Results for crystals with the spinel structure that contain sulfur: lattice parameters a

For 6 crystals with the spinel structure that contain sulfur I computed the lattice parameters a with LDA in CP2K. The table gives the results. The mean atomic mass requires no calculation beyond the formula itself.

| crystal | a (Å) | mean atomic mass (u) |
|---|---|---|
| La2CdS4 | 11.565 | 74.07 |
| La2MgS4 | 11.512 | 61.48 |
| Y2CdS4 | 11.035 | 59.78 |
| Sc2CdS4 | 10.585 | 47.22 |
| Co2NiS4 | 9.120 | 43.54 |
| ZnAl2S4 | 9.895 | 35.37 |

The largest lattice parameter a I found is that of La2CdS4 (11.565 Å). The smallest lattice parameter a is that of Co2NiS4 (9.120 Å). In general, where the mean atomic mass is higher, the lattice parameter a tends to be larger too.

An exception to this tendency: Co2NiS4 has a mean atomic mass of 43.54 u, above the 35.37 u of ZnAl2S4, but its lattice parameter a (9.120 Å) is smaller than that of ZnAl2S4 (9.895 Å). The mean lattice parameter a is 11.062 Å for the 3 crystals that contain cadmium and 10.176 Å for the remaining ones.